# Formation energy, maximum atomic spin moment and band gap on the k-point mesh of crystals of space group Pnma that contain boron

With PBE+U in VASP, the formation energy, maximum atomic spin moment and band gap on the k-point mesh were calculated for 11 crystals of space group Pnma that contain boron. The table collects the results. Gaps under 0.1 eV are given as zero.

| crystal | formation energy (eV/atom) | max. spin moment of an atom (μB) | gap on the k-point mesh (eV) |
|---|---|---|---|
| BaVBO4 | -2.867 | 1.9 | 1.95 |
| GaNiBO4 | -2.184 | 1.8 | 3.82 |
| Eu2MoB2 | 0.491 | 6.7 | 0.00 |
| GdWBC | -0.179 | 6.9 | 0.00 |
| Fe2BO4 | -2.078 | 4.3 | 1.06 |
| CdFeBO4 | -2.034 | 4.3 | 2.47 |
| FePtBO4 | -1.713 | 4.3 | 1.09 |
| CoRhBO4 | -1.790 | 2.7 | 1.42 |
| GdOsB2 | -0.483 | 6.9 | 0.00 |
| CoPbBO4 | -1.927 | 0.0 | 1.47 |
| MgFeBO4 | -2.556 | 4.3 | 1.99 |

On the whole, band gap on the k-point mesh and formation energy move in opposite directions: where the band gap on the k-point mesh is larger, the formation energy tends to be lower. Against this tendency, GaNiBO4 has a larger band gap on the k-point mesh than BaVBO4 (3.82 eV against 1.95 eV) but a higher formation energy (-2.184 eV/atom against -2.867 eV/atom). With a band gap on the k-point mesh of 1.42 eV against 1.06 eV for Fe2BO4, CoRhBO4 has the larger band gap on the k-point mesh of the two. Here too the tendency fails, since the formation energy of CoRhBO4 (-1.790 eV/atom) is higher than that of Fe2BO4 (-2.078 eV/atom).

Whether every crystal listed here can actually be made is not something these calculations show, and some are known only on paper.